For 20 films with (001) faces, the ionisation energy and minimum direct gap were calculated with PBE using SIESTA, and the results are given below.

| crystal | crystal structure | film | ionisation energy (eV) | minimum direct gap (eV) |
|---|---|---|---|---|
| ScN(001) | rock salt | 4.5 Å | 3.1 | 0.483 |
| Si2Ge(001) | C2/c | 16.2 Å, H-capped | 4.4 | 0.700 |
| PtSiS(001) | P2_13 | 11.7 Å | 5.5 | 0.715 |
| SiSn(001) | Pmma | 6.1 Å, H-capped | 5.0 | 1.036 |
| MgTiN2(001) | Pnma | 10.7 Å | 3.8 | 1.225 |
| Ge(001) | P4_32_12 | 10.7 Å, H-capped | 5.0 | 1.234 |
| TiCu4S4(001) | I-42m | 10.7 Å | 5.7 | 1.417 |
| Mg2ZnO3(001) | Immm | 9.1 Å | 4.1 | 1.419 |
| InCl(001) | – | 9 Å, In at the surface | 5.2 | 2.031 |
| Hf5Se2O8(001) | – | 13 Å, Se at the surface | 6.2 | 2.053 |
| HfTiO4(001) | P2/c | 10.2 Å | 5.8 | 2.156 |
| Na4SnS4(001) | P-42_1c | 3.5 Å | 5.4 | 2.201 |
| InAgCl2(001) | – | 9 Å, Ag at the surface | 6.1 | 2.216 |
| MgTi2O5(001) | Cmcm | 15.2 Å | 5.8 | 2.542 |
| SiGeO4(001) | P2_1 | 21.4 Å | 8.0 | 2.551 |
| SrMgO2(001) | Pnma | 5.7 Å | 4.9 | 3.320 |
| SiO2(001) | P4_12_12 | 8.9 Å | 8.2 | 3.728 |
| LaNbO4(001) | I4_1/a | 8.8 Å | 6.7 | 3.878 |
| CaWO4(001) | I4_1/a | 5.8 Å | 7.2 | 4.195 |
| CsI(001) | rock salt | 7.8 Å | 5.2 | 4.318 |

Where the minimum direct gap is larger, the ionisation energy is usually higher too. Against this tendency, CsI(001) combines a larger minimum direct gap than Hf5Se2O8(001) (4.318 eV against 2.053 eV) with an ionisation energy that is lower (5.2 eV against 6.2 eV). Almost the same minimum direct gap (2.542 eV for MgTi2O5(001), 2.551 eV for SiGeO4(001)) goes with a clearly different ionisation energy (5.8 eV against 8.0 eV).